### Minimum direct gap, formation energy, density and mean nearest-neighbour distance across crystals that contain oxygen

Each row is one of 14 crystals that contain oxygen. The columns give minimum direct gap, formation energy, density and mean nearest-neighbour distance. Every value was calculated with PBEsol+D3(BJ), using GPAW.

| crystal | minimum direct gap (eV) | formation energy (eV/atom) | density (g/cm³) | mean nearest-neighbour distance (Å) |
|---|---|---|---|---|
| AlHO2 (Pnnm) | 6.165 | -2.4037 | 3.612 | 1.38 |
| AlHO2 (Pmn2_1) | 6.114 | -2.4053 | 3.583 | 1.36 |
| AlHO2 (Pnma) | 6.072 | -2.4181 | 3.435 | 1.36 |
| AlHO2 (Pmmn) | 5.327 | -2.3409 | 3.204 | 1.43 |
| CO2 (Fd-3m) | 3.991 | -0.3966 | 2.330 | 1.37 |
| Li2CdGeO4 (C2/m) | 2.225 | -1.7678 | 5.512 | 1.98 |
| MgSnO2 (I4mm) | 2.045 | -1.9165 | 4.404 | 2.05 |
| SnO2 (Fd-3m) | 1.740 | -1.2070 | 2.931 | 1.91 |
| KBa2BrO6 (Fm-3m) | 1.531 | -1.5477 | 5.583 | 2.09 |
| ZnSnO2 (I4mm) | 1.336 | -1.3591 | 5.784 | 2.08 |
| AlInCu2O4 (P2/m) | 1.219 | -1.5511 | 5.983 | 1.88 |
| CdSnO2 (I4mm) | 0.904 | -1.2411 | 6.272 | 2.15 |
| Ba2NaBrO6 (Fm-3m) | 0.752 | -1.5973 | 5.883 | 2.07 |
| Ba2LiBrO6 (Fm-3m) | 0.484 | -1.6205 | 5.987 | 2.06 |

The minimum direct gap and the mean nearest-neighbour distance tend to move in opposite directions. Crystals with a larger minimum direct gap mostly have a smaller mean nearest-neighbour distance. The trend fails for MgSnO2 and AlInCu2O4. By minimum direct gap, MgSnO2 is ahead: 2.045 eV against 1.219 eV. By mean nearest-neighbour distance, the result is larger for MgSnO2: 2.05 Å against 1.88 Å. KBa2BrO6 and Ba2LiBrO6 form another exception. KBa2BrO6 has the larger minimum direct gap, at 1.531 eV against 0.484 eV. Yet its mean nearest-neighbour distance is larger, at 2.09 Å against 2.06 Å.